The following table gathers 11 crystals of space group I-42m that contain oxygen, together with their density, band gap and lattice parameter c as calculated at the HSE06 level in VASP 6.6.1.

```json
[
  {"crystal": "Li3NbO4", "density (g/cm³)": 3.24, "band gap (eV)": 7.1, "c (Å)": 8.92},
  {"crystal": "Li3VO4", "density (g/cm³)": 2.67, "band gap (eV)": 5.8, "c (Å)": 8.62},
  {"crystal": "Zr3TiO8", "density (g/cm³)": 5.66, "band gap (eV)": 5.2, "c (Å)": 10.42},
  {"crystal": "Li3PO4", "density (g/cm³)": 2.50, "band gap (eV)": 8.0, "c (Å)": 8.21},
  {"crystal": "Li3BiO4", "density (g/cm³)": 5.11, "band gap (eV)": 3.1, "c (Å)": 9.12},
  {"crystal": "Hf3SnO8", "density (g/cm³)": 9.81, "band gap (eV)": 5.6, "c (Å)": 10.42},
  {"crystal": "ZrHf3O8", "density (g/cm³)": 9.55, "band gap (eV)": 6.1, "c (Å)": 10.33},
  {"crystal": "Zr3HfO8", "density (g/cm³)": 7.24, "band gap (eV)": 5.9, "c (Å)": 10.37},
  {"crystal": "Al4CN2O", "density (g/cm³)": 3.16, "band gap (eV)": 3.0, "c (Å)": 8.95},
  {"crystal": "SrCaTi2O6", "density (g/cm³)": 4.61, "band gap (eV)": 3.7, "c (Å)": 7.80},
  {"crystal": "HfSn3O8", "density (g/cm³)": 8.13, "band gap (eV)": 3.5, "c (Å)": 10.72}
]
```

There is a general tendency in the table for the density to increase as the lattice parameter c increases. Contrary to this tendency, Zr3TiO8 has a larger lattice parameter c than ZrHf3O8 (10.42 Å against 10.33 Å), while its density is lower (5.66 g/cm³ against 9.55 g/cm³).